The table lists the mean nearest-neighbour distance and formation energy of 9 crystals that contain tungsten, which we calculate with PBE+D3(BJ) in VASP.

```
crystal            mean nearest-neighbour distance (Å)  formation energy (eV/atom)
WPI (P-6m2)                                       2.62                        0.20
W2Te3Se (Pm)                                      2.67                       -0.16
W3SnSe8 (Pmm2)                                    2.56                       -0.31
W3SnSe5S3 (P3m1)                                  2.52                       -0.48
TiWMo2Se8 (P-6m2)                                 2.53                       -0.72
ReWMo2S8 (Pmm2)                                   2.39                       -0.84
ZrW2MoS8 (P-6m2)                                  2.44                       -1.03
NbWS4 (C2/m)                                      2.42                       -1.05
Nb2WMoS8 (Cm)                                     2.42                       -1.07
```

The data show a broad trend in which the mean nearest-neighbour distance is larger where the formation energy is higher. The tendency does not hold for ReWMo2S8 and NbWS4. With a formation energy of -0.84 eV/atom, ReWMo2S8 exceeds NbWS4 (-1.05 eV/atom) in this respect, but its mean nearest-neighbour distance of 2.39 Å is smaller than that of NbWS4, which is 2.42 Å. The 5 crystals that contain sulfur have a mean formation energy of -0.89 eV/atom, and the others one of -0.25 eV/atom.